### Calculated electron affinity, mean nearest-neighbour distance and surface energy of films that contain oxygen

The following table contains the electron affinity, mean nearest-neighbour distance and surface energy of 20 films that contain oxygen. These values were obtained by calculation with LDA, run in CP2K.

```
crystal           crystal structure    film  electron affinity (eV)  mean nearest-neighbour distance (Å)  surface energy (J/m²)
LaYO3(11-20)                   P3m1   7.6 Å                   1.529                                 2.20                  1.358
LaCuO2(11-20)                  R-3m   5.8 Å                   1.901                                 1.90                  0.999
Al2O3(100)                     C2/m   5.8 Å                   2.752                                 1.77                  0.885
MgO(110)                zinc blende   9.6 Å                   2.898                                 1.93                  1.670
CaSnO3(10-11)                   R-3  18.2 Å                   2.958                                 2.06                  1.561
YPO4(110)                  I4_1/amd   7.3 Å                   3.013                                 1.66                  1.212
Bi2SeO2(101)                 I4/mmm   7.4 Å                   3.450                                 2.31                  0.578
MgZnO2(110)                  P4/mmm   8.6 Å                   3.487                                 2.10                  1.046
SiO2(100)                    rutile   8.5 Å                   4.220                                 1.72                  1.742
AlGaCu2O4(10-10)              P-3m1  10.1 Å                   4.393                                 1.85                  1.074
Ga2O3(0001)                    R-3c   6.7 Å                   4.421                                 1.86                  1.273
Mn2As2O7(110)                  C2/m  10.4 Å                   4.461                                 1.76                  0.617
ScAsO4(110)                I4_1/amd   9.5 Å                   4.670                                 1.76                  1.078
ZnO(110)                zinc blende   6.4 Å                   4.929                                 1.89                  1.222
Ag2O(111)                     Pn-3m   5.4 Å                   5.035                                 2.04                  0.754
VAlO4(100)                    I-4m2   3.7 Å                   5.165                                 1.74                  0.592
SnSiO4(010)                    Cmmm  16.1 Å                   5.913                                 1.83                  1.540
AlCoO3(10-11)                   R-3   7.9 Å                   5.936                                 1.79                  3.040
TiO2(110)                    rutile  16.2 Å                   6.032                                 1.88                  0.967
SnO2(001)                      Pbcn   5.2 Å                   6.756                                 1.98                  1.662
```

The mean nearest-neighbour distance and the electron affinity did not appear to be related in any clear way for these crystals. The electron affinity of LaCuO2(11-20) was 1.901 eV and that of ZnO(110) was 4.929 eV, a clear difference, while their mean nearest-neighbour distance was nearly equal at 1.90 Å and 1.89 Å. No crystal in the table exceeded SnO2(001) in electron affinity (6.756 eV), and none fell below LaYO3(11-20) (1.529 eV).